**Crystals that contain cobalt: calculated degree of spin polarisation near the Fermi level and density of states near the Fermi level**

Below are degree of spin polarisation near the Fermi level and density of states near the Fermi level of 8 crystals that contain cobalt. They come from WC calculations run in FLEUR. The geometries used here were relaxed with PBEsol first. No calculation was needed for the mean atomic mass. The formula gives it.

\begin{tabular}{lrrrr}
\hline
crystal & structure & degree of spin polarisation (\%) & mean atomic mass (u) & DOS within 0.2 eV of the Fermi level (states/eV per atom) \\
\hline
AlCo2Cu2 & Imm2 & 38.5 & 54.4 & 0.660 \\
Al2Co2Cu & I4/mmm & 53.5 & 47.1 & 0.774 \\
MnCo & CsCl type & 81.0 & 56.9 & 0.882 \\
CoNiMo2Si2 & R-3m & 18.8 & 60.9 & 0.895 \\
MnFe3Co2 & P-3m1 & 25.7 & 56.7 & 1.001 \\
Co2NiPd & P2\_1/m & 72.0 & 70.7 & 1.103 \\
GdCoNi4 & Cmmm & 51.0 & 75.2 & 1.191 \\
MnFeCo6 & P4/mmm & 36.9 & 58.0 & 1.678 \\
\hline
\end{tabular}

No clear pattern links the density of states near the Fermi level to the degree of spin polarisation near the Fermi level in this set. A similar density of states near the Fermi level does not mean a similar degree of spin polarisation near the Fermi level. MnCo and CoNiMo2Si2 have 0.882 states/eV per atom and 0.895 states/eV per atom, but 81.0 % and 18.8 %. MnCo has the highest degree of spin polarisation near the Fermi level in the table, at 81.0 %. CoNiMo2Si2 has the lowest, at 18.8 %.